This table summarises the change in volume per atom and distance to the site's neighbours of 10 point defects in crystals that contain oxygen. Each value comes from a PET-OMat-S+D3(BJ) calculation run in UPET.

| crystal | crystal structure | defect | change in volume (%) | mean distance to neighbours (Å) |
|---|---|---|---|---|
| ZrHfO4 | Pmn2_1 | Ti-doped, cell of 24 atoms | -2.420 | 1.999 |
| ZnSnO3 | R3c | Al-doped, cell of 40 atoms | -2.125 | 1.969 |
| ScIn3O6 | R3 | Mg-doped, cell of 40 atoms | -0.250 | 2.145 |
| MgZnGeO4 | Imma | N-doped, cell of 28 atoms | 0.211 | 1.979 |
| GdNbO4 | C2/c | 12.5% N | 0.571 | 1.987 |
| Si3SnO8 | C2/m | 6.25% N | 0.675 | 1.901 |
| MgZnO2 | R-3m | 6.25% Au, −1.5% biaxial strain in the (0001) plane | 1.061 | 2.306 |
| SiO2 | I4/mcm | Ge-doped, cell of 24 atoms | 1.189 | 1.798 |
| Li8HfO6 | R-3 | 16.7% N | 2.876 | 2.072 |
| HfTi3O8 | P2/m | 6.25% Cl | 5.549 | 2.383 |

The distance to the site's neighbours does not appear to follow the change in volume per atom in any consistent way here. The largest change in volume per atom in the table belongs to HfTi3O8 with 6.25% Cl, at 5.549 %, and the smallest to Ti-doped ZrHfO4, at -2.420 %.